The table lists 12 crystals of four elements together with their band gap and effective hole mass, as calculated with PBEsol in VASP. The mean atomic mass needs no calculation, since the formula fixes it. Band gaps from PBEsol usually fall short of the measured values.

| crystal | structure | band gap (eV) | mean atomic mass (u) | hole mass (mₑ) |
|---|---|---|---|---|
| Sc2ZrPbO6 | R32 | 2.3 | 48.4 | 2.96 |
| Y2Al2GaN5 | R3m | 1.7 | 37.2 | 1.98 |
| Cs2KLiCl4 | P4mm | 3.9 | 56.7 | 1.82 |
| Y2Al3B3N8 | Pm | 1.3 | 25.2 | 1.47 |
| LiLaW2S8 | I-4 | 0.9 | 64.2 | 1.30 |
| SrLi4Se2Br2 | P4/mmm | 2.6 | 48.1 | 0.77 |
| Zr2ZnPbS6 | Pmm2 | 1.3 | 64.7 | 0.74 |
| Ti2Pt2SiGe | R3m | 0.9 | 97.8 | 0.70 |
| PdPtSe2S2 | P-1 | 0.4 | 87.3 | 0.67 |
| YScIn2N4 | Cm | 1.2 | 52.4 | 0.56 |
| ZnHgPbS3 | P3m1 | 0.7 | 94.9 | 0.42 |
| AlIn5AsP5 | P3m1 | 0.5 | 69.2 | 0.14 |

As a rough rule here, the larger the band gap, the larger the effective hole mass. A case that breaks the pattern is Cs2KLiCl4 next to Sc2ZrPbO6. Its band gap is larger, 3.9 eV compared with 2.3 eV, and still its effective hole mass is smaller, 1.82 mₑ compared with 2.96 mₑ. Likewise, SrLi4Se2Br2 has a larger band gap than Y2Al2GaN5 (2.6 eV and 1.7 eV), while its effective hole mass is smaller, with 0.77 mₑ for SrLi4Se2Br2 and 1.98 mₑ for Y2Al2GaN5. The band gap ranges from 0.4 eV for PdPtSe2S2 up to 3.9 eV for Cs2KLiCl4. Splitting the table, we find a mean band gap of 2.5 eV for the 3 crystals that contain lithium and 1.1 eV for the others.